Here we report the volume per atom, c-axis Drude plasma energy and density for 8 crystals of two elements, all calculated with r2SCAN+D3(BJ) using the unnamed plane-wave code.

| crystal | structure | volume per atom (Å³) | c-axis Drude plasma energy (eV) | density (g/cm³) |
|---|---|---|---|---|
| ScP2 | P6/mmm | 16.24 | 5.1 | 3.644 |
| ScB2 | P6/mmm | 9.92 | 5.3 | 3.716 |
| ScC2 | P6/mmm | 8.24 | 8.0 | 4.631 |
| V2Al | I4/mmm | 13.75 | 2.1 | 5.186 |
| RuO2 | rutile | 10.33 | 3.4 | 7.129 |
| V2Sn | I4/mmm | 15.38 | 4.0 | 7.938 |
| IrO2 | rutile | 10.55 | 3.2 | 11.768 |
| AgAu3 | I4/mmm | 17.12 | 8.6 | 16.948 |

V2Al shows the lowest c-axis Drude plasma energy (2.1 eV), while AgAu3 shows the highest (8.6 eV). Knowing the c-axis Drude plasma energy of a crystal here tells little about its density.